The following table summarizes calculated Fermi velocity and density of states near the Fermi level for 9 crystals of space group Pmmm. The calculations employed PBEsol as implemented in Quantum ESPRESSO. All calculations were performed on structures previously relaxed at the PBE level. The mean atomic mass is not a computed quantity but follows directly from the chemical formula.

| crystal | mean Fermi velocity (×10⁵ m/s) | mean atomic mass (u) | DOS within 0.2 eV of the Fermi level (states/eV per atom) |
|---|---|---|---|
| NiPdPt2 | 2.667 | 139 | 1.63 |
| FeNiPdPt | 3.129 | 104 | 0.82 |
| MnPd2Ru | 2.606 | 92 | 1.12 |
| MnCoPd2 | 2.954 | 82 | 0.85 |
| TiAlCoIr | 3.658 | 82 | 0.54 |
| HfVSi2 | 3.824 | 71 | 0.73 |
| NbVSi2 | 4.944 | 50 | 0.64 |
| ZrVSi2 | 3.650 | 50 | 0.78 |
| TiVSi2 | 3.659 | 39 | 0.70 |

Of all entries, NiPdPt2 shows the highest density of states near the Fermi level, 1.63 states/eV per atom, whereas the density of states near the Fermi level of TiAlCoIr, 0.54 states/eV per atom, is the lowest. Crystals with a higher Fermi velocity tend to have a lower density of states near the Fermi level. One departure from the trend concerns HfVSi2 and TiAlCoIr: the Fermi velocity of HfVSi2 is higher (3.824 ×10⁵ m/s versus 3.658 ×10⁵ m/s), yet its density of states near the Fermi level (0.73 states/eV per atom) is higher than that of TiAlCoIr (0.54 states/eV per atom). The mean density of states near the Fermi level is 1.10 states/eV per atom for the 4 crystals that contain palladium and 0.68 states/eV per atom for all others.